Crystals that contain selenium: volume per atom and density

This page collects calculated volume per atom and density for 13 crystals that contain selenium. The calculations used PET-MAD-S 1.6 as implemented in UPET 0.3.1. Mean atomic masses come directly from the formulas, not from the calculations.

| crystal | volume per atom (Å³) | density (g/cm³) | mean atomic mass (u) |
|---|---|---|---|
| BaSe2 (I4/mmm) | 33.21 | 4.921 | 98.4 |
| Zn4Hg4Te4Se3S (Pm) | 28.38 | 6.740 | 115.2 |
| Cd4Se3S (P-43m) | 27.92 | 5.342 | 89.8 |
| Zn4Cd8Te4Se5S3 (P1) | 27.75 | 5.391 | 90.1 |
| Pb3SeS2 (P-3m1) | 27.67 | 7.647 | 127.4 |
| Bi2Se3 (R-3m) | 27.45 | 7.925 | 131.0 |
| MgSe (P6_3mc) | 26.39 | 3.249 | 51.6 |
| Ga2CdSe4 (I-4) | 26.10 | 5.161 | 81.1 |
| MgCdSeS (P3m1) | 25.73 | 3.997 | 61.9 |
| Zn2InAgSe4 (I-42m) | 25.21 | 5.511 | 83.7 |
| AlGaIn2Se6 (R3) | 23.32 | 5.698 | 80.0 |
| ScSe (P6_3/mmc) | 20.33 | 5.060 | 62.0 |
| Ba2SrSeO6 (R-3) | 14.66 | 6.083 | 53.7 |

The volume per atom and the mean atomic mass tend to rise together: where the volume per atom is larger, the mean atomic mass is usually higher. MgSe goes against this tendency. Its volume per atom is larger than that of AlGaIn2Se6 (26.39 Å³ against 23.32 Å³), yet its mean atomic mass is lower (51.6 u against 80.0 u). The largest volume per atom in the table belongs to BaSe2 (33.21 Å³), the smallest to Ba2SrSeO6 (14.66 Å³).